For 6 crystals of space group Pna2_1 that contain oxygen, the minimum direct gaps below were calculated with PBEsol in GPAW. Mean atomic mass comes from the formula, not from the calculations.

| crystal | minimum direct gap (eV) | mean atomic mass (u) |
|---|---|---|
| CsAlSiO4 | 4.64 | 36.0 |
| LiGaO2 | 3.27 | 27.2 |
| LiAlO2 | 5.09 | 16.5 |
| SiO2 | 5.68 | 20.0 |
| AlAgO2 | 0.94 | 41.7 |
| AlCuO2 | 0.60 | 30.6 |

The minimum direct gap ranges from 0.60 eV for AlCuO2 to 5.68 eV for SiO2. Where the mean atomic mass is higher, the minimum direct gap is mostly smaller. Compare CsAlSiO4 and LiGaO2: the mean atomic mass is 36.0 u against 27.2 u, the minimum direct gap 4.64 eV against 3.27 eV, so CsAlSiO4 combines a higher mean atomic mass with a minimum direct gap that is larger.